# Crystals of space group Imma that contain ruthenium, calculated formation energy, density, lattice parameter c and mean nearest-neighbour distance

This record gives calculated formation energy, density, lattice parameter c and mean nearest-neighbour distance for 8 crystals of space group Imma that contain ruthenium. The calculations were run in MACE 0.3.16 with MACE-MPA-0.

```
crystal   formation energy (eV/atom)  density (g/cm³)   c (Å)  mean nearest-neighbour distance (Å)
RuW                            0.112             15.8  5.4859                                 2.74
ScPdRu                        -0.450              8.2  7.6796                                 2.72
TiNbCoRu                      -0.315              8.5  6.0399                                 2.67
SrRuSe3                       -0.733              6.1  7.8177                                 2.63
AlCuRu                        -0.099              8.1  6.7253                                 2.48
RuPbO3                        -1.093              9.3  5.7159                                 2.12
SrRuO3                        -1.921              6.3  5.6908                                 2.11
CaRuO3                        -1.937              5.3  5.5343                                 2.07
```

The lattice parameter c ranged from 5.4859 Å for RuW to 7.8177 Å for SrRuSe3. The data showed no consistent trend between the density and the lattice parameter c.